**On the defect formation energy and maximum gap near the Fermi level of copper interstitials**

In this table you will find 6 copper interstitials. I computed their defect formation energy and maximum gap near the Fermi level with rVV10, running VASP.

```
crystal     crystal structure                             defect  defect formation energy (eV)  max. gap near the Fermi level (eV)
GeBiSbS4                  R3m  Cu interstitial, cell of 29 atoms                          0.53                               0.236
Ge2SnPbSe4                 Pm  Cu interstitial, cell of 33 atoms                          0.88                               0.538
GeBi2Te4                 R-3m  Cu interstitial, cell of 29 atoms                          0.92                               0.297
WMoTe3S                  P3m1  Cu interstitial, cell of 25 atoms                          1.30                               0.227
WTeSe                      Cm  Cu interstitial, cell of 25 atoms                          1.76                               0.231
ThBaBr6                  Pmma  Cu interstitial, cell of 33 atoms                          2.03                               1.865
```

Knowing the defect formation energy of a crystal in this table tells us little about its maximum gap near the Fermi level. I find the largest maximum gap near the Fermi level for the Cu interstitial in ThBaBr6, at 1.865 eV, and the smallest for the Cu interstitial in WMoTe3S, at 0.227 eV. Among the 3 crystals that contain tellurium, the maximum gap near the Fermi level averages 0.252 eV. Among the others it averages 0.880 eV. Every defect considered is neutral, and I measure its energy against the pure elements as the source and sink of atoms.